We calculated bulk modulus and volume per atom for 10 crystals that contain arsenic. The method was SevenNet-l3i5, and the program was SevenNet. Unlike the other columns, the mean atomic mass follows from the formula and was not calculated.

| crystal | bulk modulus (GPa) | mean atomic mass (u) | volume per atom (Å³) |
|---|---|---|---|
| Co2AsP (Pmn2_1) | 159 | 55.9 | 12.4 |
| Pb2SbAs3O12 (P312) | 103 | 52.9 | 13.8 |
| FeAsO3 (R3m) | 69 | 35.8 | 13.5 |
| CdSnAs2 (R-3m) | 62 | 95.2 | 23.5 |
| Al5GaSbAs5 (Pm) | 61 | 58.4 | 24.8 |
| Al8Sb3AsP4 (R3m) | 60 | 48.7 | 24.5 |
| Al5GaSb3As3 (Pm) | 57 | 66.2 | 27.1 |
| CuAgAs2S2 (Pmn2_1) | 53 | 64.2 | 21.9 |
| GaIn5As5P (Cm) | 51 | 87.5 | 28.1 |
| Al5Sb4As (R3m) | 51 | 69.7 | 29.0 |

As a tendency, a larger volume per atom goes with a lower bulk modulus. The tendency does not hold for Al5GaSbAs5 and CuAgAs2S2. Al5GaSbAs5 has a larger volume per atom (24.8 Å³ vs. 21.9 Å³). Its bulk modulus is nonetheless higher (61 GPa vs. 53 GPa).